**Table of density, volume per atom and formation energy for crystals that contain iridium**

For 15 crystals that contain iridium, the density, volume per atom and formation energy were calculated with PBE, using CP2K, and are given in the following table. The calculations do not show which of these crystals can actually be prepared. Some have been described only theoretically.

```
crystal,structure,density (g/cm³),volume per atom (Å³),formation energy (eV/atom)
NbIrW2O8,Cmmm,9.468,11.41,-1.82
NiCu2Ir,Cm,12.469,12.58,0.10
CoIrSi2,Pmn2_1,9.785,13.04,-0.53
LiZn2Ir,Heusler,9.888,13.85,-0.30
IrRu5,P-6m2,13.892,13.90,-0.02
Ni2IrSi6,P-3m1,6.218,14.19,-0.35
CoPdIr2Si8,R-3m,7.103,15.09,-0.35
Al8CoNiIr2,C222,6.489,15.31,-0.50
TiAlIr,P3m1,9.615,15.37,-0.41
Al9CuAgIr,P4mm,5.408,15.52,-0.14
PdIrSiGe,Pm,10.613,15.62,-0.47
ScZrIr4,F-43m,14.825,16.90,-0.71
Ti4Ag3Ir,P4/mmm,8.686,16.90,-0.10
GaIr2Bi,P-6m2,13.955,19.73,0.09
IrTe2,C2/m,9.786,25.31,-0.18
```

Of all crystals listed, IrTe2 has the largest volume per atom (25.31 Å³) and NbIrW2O8 the smallest (11.41 Å³). A relation between the volume per atom and the formation energy is not apparent from these data.